### Results for crystals that contain manganese: maximum atomic spin moment, density of states near the Fermi level and degree of spin polarisation near the Fermi level

The table below lists the maximum atomic spin moment, density of states near the Fermi level and degree of spin polarisation near the Fermi level of 17 crystals that contain manganese, calculated with PBE in GPAW 26.7.0. Prior to these calculations, all structures were relaxed with PBEsol.

```
crystal,structure,max. spin moment of an atom (μB),DOS within 0.2 eV of the Fermi level (states/eV per atom),degree of spin polarisation (%)
CaMn2Se3,P-3m1,4.244,0.2,21.35
CaMn2Te3,P-3m1,4.165,0.3,10.24
BaMnPd2,P4/mmm,3.887,0.5,12.07
MnFePd6,P4/mmm,3.726,0.7,18.72
Mn2PCl,P3m1,3.593,0.7,71.69
MnBi,NiAs type,3.361,0.5,5.19
MnCu2PbS4,I-42m,3.091,0.3,75.19
MnPtTe2,Pmma,3.016,0.7,15.44
MnFeCo3Pt3,P4mm,2.881,1.1,6.26
Mn2AlAs3,P-6m2,2.835,0.6,6.97
MnPdSi,P-62m,2.466,0.7,25.26
MnAl2FeSn2,P-4m2,2.095,0.7,56.89
CaMnFeAs2,I-4m2,2.089,0.6,41.08
Mn6ZnGeC2,P4/mmm,2.063,0.7,41.96
MnCrAsP,P3m1,2.058,0.8,6.35
Mn6ZnSnC2,P4/mmm,1.708,0.8,37.89
Mn3Pt,Cu3Au type,0.585,1.1,15.41
```

Across the table, the density of states near the Fermi level tends to decrease as the maximum atomic spin moment increases, though not in every case. One departure from the trend concerns MnFeCo3Pt3 and Mn6ZnGeC2. With a maximum atomic spin moment of 2.881 μB, MnFeCo3Pt3 lies above Mn6ZnGeC2 at 2.063 μB, but its density of states near the Fermi level, 1.1 states/eV per atom, is higher than that of Mn6ZnGeC2, 0.7 states/eV per atom.